Point defects in crystals that contain aluminium: computed defect formation energy, gap between filled and empty levels and maximum atomic spin moment

This entry collects defect formation energy, gap between filled and empty levels and maximum atomic spin moment of 6 point defects in crystals that contain aluminium, each obtained with LDA in SIESTA 5.4.2.

```
crystal    crystal structure                                            defect  defect formation energy (eV)  gap between filled and empty levels (eV)  max. spin moment of an atom (μB)
Al2O3                   C2/m        Al vacancy (6-fold site), cell of 29 atoms                        13.384                                       0.0                             0.460
TaAlSi2O8              I-4m2        Si vacancy (site 2 of 2), cell of 23 atoms                        11.678                                       0.5                             0.934
AlCl3                      –               Al vacancy, sheet, cell of 31 atoms                         8.790                                       0.4                             0.472
Al4In2P5N                 Cm  P-on-Al antisite (site 3 of 4), cell of 24 atoms                         2.312                                       0.0                             0.000
AlF3               ReO3 type                  H interstitial, cell of 33 atoms                         2.195                                       3.0                             0.858
LiAlO2                  R-3m                  F interstitial, cell of 29 atoms                         2.128                                       1.0                             0.473
```

Where the maximum atomic spin moment is larger, the gap between filled and empty levels is mostly larger too. The Si vacancy in TaAlSi2O8 and the H interstitial in AlF3 go against this tendency: the Si vacancy in TaAlSi2O8 has the larger maximum atomic spin moment (0.934 μB against 0.858 μB), yet its gap between filled and empty levels is smaller (0.5 eV against 3.0 eV). Each defect is neutral, and atoms that are added or removed are exchanged with the pure elements.